Calculations with r2SCAN+D3(BJ) in VASP 6.6.1 yield the effective electron mass and effective hole mass of 9 crystals of four elements, which the table collects. All structures used here had first been relaxed with PBE+D3(BJ). The column of mean atomic mass follows from the chemical formula and was not calculated.

<table>
<tr><th>crystal</th><th>mean atomic mass (u)</th><th>electron mass (mₑ)</th><th>hole mass (mₑ)</th></tr>
<tr><td>Al2GaBN4 (Pmm2)</td><td>24</td><td>0.3</td><td>1.8</td></tr>
<tr><td>AlGaBN3 (P6_3mc)</td><td>25</td><td>0.3</td><td>0.5</td></tr>
<tr><td>InBiTeSe2 (R3m)</td><td>122</td><td>0.2</td><td>0.5</td></tr>
<tr><td>GaInSeS (P-6m2)</td><td>74</td><td>0.2</td><td>0.4</td></tr>
<tr><td>Al4Te2SeS (P3)</td><td>59</td><td>0.6</td><td>0.4</td></tr>
<tr><td>GaInSeS (Cm)</td><td>74</td><td>0.2</td><td>0.3</td></tr>
<tr><td>Bi2Sb2Te3S3 (Cm)</td><td>114</td><td>0.2</td><td>0.2</td></tr>
<tr><td>BiSbTe2S (R3m)</td><td>124</td><td>0.4</td><td>0.1</td></tr>
<tr><td>BiSbTe2Se (Pm)</td><td>133</td><td>0.2</td><td>0.1</td></tr>
</table>

Taking the 3 crystals that contain aluminium as a group, their mean effective hole mass is 0.9 mₑ, against 0.3 mₑ for all others. A larger effective hole mass is, for the most part, accompanied by a lower mean atomic mass. InBiTeSe2 and GaInSeS (Cm) go against this tendency: InBiTeSe2 has the larger effective hole mass of the two (0.5 mₑ against 0.3 mₑ), yet its mean atomic mass, 122 u, is higher than that of GaInSeS (Cm), 74 u.